Computed work function and density of states near the Fermi level for a set of films that contain silicon

The table lists the work function and density of states near the Fermi level of 12 films that contain silicon, calculated with LDA in CP2K 2026.2. These calculations start from structures that had already been relaxed with r2SCAN.

```
crystal	crystal structure	film	work function (eV)	DOS within 0.2 eV of the Fermi level (states/eV per atom)
CrMoSi2(001)	P2_1	9.4 Å	4.40	0.742
Si3Ge4C(11-20)	R3m	9.4 Å	4.65	0.239
TiSiGe(110)	F222	6.3 Å	4.77	0.483
YCu2Si2(100)	I4/mmm	5.9 Å	4.48	0.548
CoSi2(111)	fluorite	9.2 Å	5.33	0.730
SiSn2Pb(010)	P2_1/m	6.7 Å	4.72	0.393
CoNiSiGe(110)	Pmm2	4.4 Å	4.99	0.956
Ni3Si(311)	Cu3Au type	4.2 Å	5.06	1.001
NiSi(001)	Pnma	8.3 Å	4.51	0.467
Si3C(11-20)	P3m1	10.1 Å	4.70	0.138
Si3Ge3Sn2C2(11-20)	R3m	7.5 Å	4.52	0.273
LaNiSi2(001)	Cmcm	6.1 Å	3.95	0.715
```

Within this set, the work function and the density of states near the Fermi level vary largely independently of each other.